Listed are 18 crystals of space group Imm2. For each, density, formation energy and volume per atom were calculated with SevenNet-l3i5, using SevenNet 0.13.0.

| crystal | density (g/cm³) | formation energy (eV/atom) | volume per atom (Å³) |
|---|---|---|---|
| Hf2Ti2VN5 | 9.19 | -1.612 | 10.37 |
| HfSiGeSnO8 | 6.79 | -2.240 | 10.72 |
| Nb2WCN2 | 10.21 | -0.579 | 11.10 |
| Zr2TaNb2N5 | 8.97 | -1.252 | 11.46 |
| Mg2Zn3O5 | 4.37 | -1.907 | 12.34 |
| Zr2HfCN2 | 8.96 | -1.514 | 12.38 |
| Zn2CdO3 | 5.85 | -1.278 | 13.78 |
| Hf2Pb4Sb2O13 | 8.72 | -1.990 | 14.84 |
| Ti4Al7Co | 3.96 | -0.453 | 15.33 |
| AlW2Mo2S8 | 5.94 | -0.786 | 18.14 |
| Cd6SiGeO2 | 7.00 | -0.166 | 19.15 |
| Ca6SiGeO2 | 2.92 | -1.523 | 21.26 |
| Ga4InP5 | 4.16 | -0.374 | 21.88 |
| Ge9Sn | 5.17 | 0.009 | 24.78 |
| Zn3TeSe2 | 5.23 | -0.625 | 25.50 |
| SrAl2In2 | 4.77 | -0.245 | 25.85 |
| Mg2Hg3Se5 | 5.90 | -0.598 | 29.43 |
| Hg3TeSe2 | 7.47 | -0.191 | 32.86 |

The highest formation energy in the table is that of Ge9Sn (0.009 eV/atom), the lowest that of HfSiGeSnO8 (-2.240 eV/atom). A larger volume per atom mostly goes with a higher formation energy.

The tendency does not hold for Ca6SiGeO2 compared with Nb2WCN2. Although Ca6SiGeO2 has the larger volume per atom (21.26 Å³, against 11.10 Å³ for Nb2WCN2), its formation energy of -1.523 eV/atom is lower than the -0.579 eV/atom of Nb2WCN2. Crystals that contain hafnium (4 entries) have a mean formation energy of -1.839 eV/atom, the others one of -0.712 eV/atom.

The data say nothing about whether the crystals can be prepared. Some of them are purely hypothetical.